# Computed density, shear modulus, Poisson's ratio and elastic constant C44 for crystals of two elements

Using VASP 6.6.1, the density, shear modulus, Poisson's ratio and elastic constant C44 were calculated at the PBEsol level for 18 crystals of two elements, and the values are summarised in the following table.

| crystal | structure | density (g/cm³) | shear modulus (GPa) | Poisson's ratio | C44 (GPa) |
|---|---|---|---|---|---|
| HfSe | NiAs type | 11.5 | 92.8 | 0.2294 | 150.7 |
| HfB | rock salt | 11.4 | 92.3 | 0.2844 | 56.4 |
| NiPd | P4/nmm | 10.9 | 78.1 | 0.3346 | 118.6 |
| PtTe2 | Pa-3 | 10.5 | 29.7 | 0.3729 | 30.1 |
| ThZn2 | P6/mmm | 9.7 | 39.4 | 0.3004 | 42.0 |
| ZnCo | CsCl type | 9.1 | 69.5 | 0.3319 | 143.3 |
| GaFe | CsCl type | 9.0 | 91.3 | 0.3023 | 137.3 |
| Cr3Ga | Pm-3n | 8.0 | 130.9 | 0.2699 | 115.1 |
| V3Co | Pm-3n | 7.3 | 118.4 | 0.2814 | 97.3 |
| InSn | NiAs type | 6.8 | 9.3 | 0.4067 | 14.7 |
| CuBr | rock salt | 6.5 | 15.8 | 0.3904 | 14.5 |
| Ga2O3 | R-3c | 6.4 | 94.9 | 0.3106 | 80.2 |
| Ge3C5 | P-43m | 5.7 | 183.1 | 0.1761 | 220.9 |
| TiO | NiAs type | 5.7 | 177.4 | 0.2134 | 216.9 |
| Al2Mo | P6/mmm | 5.6 | 72.8 | 0.3051 | 63.2 |
| Al3Cu | R-3m | 4.1 | 38.9 | 0.3236 | 53.1 |
| Si3P4 | P-43m | 2.7 | 56.3 | 0.1973 | 70.1 |
| CaSi2 | P4_332 | 2.5 | 21.4 | 0.3569 | 38.2 |

At 0.4067, the Poisson's ratio of InSn is the highest in the set. The lowest value, 0.1761, belongs to Ge3C5. In general, the shear modulus tends to be lower where the Poisson's ratio is higher. The comparison of Ga2O3 with Si3P4 runs counter to this trend. Although Ga2O3 has the higher Poisson's ratio of the two (0.3106 against 0.1973), its shear modulus is higher (94.9 GPa against 56.3 GPa).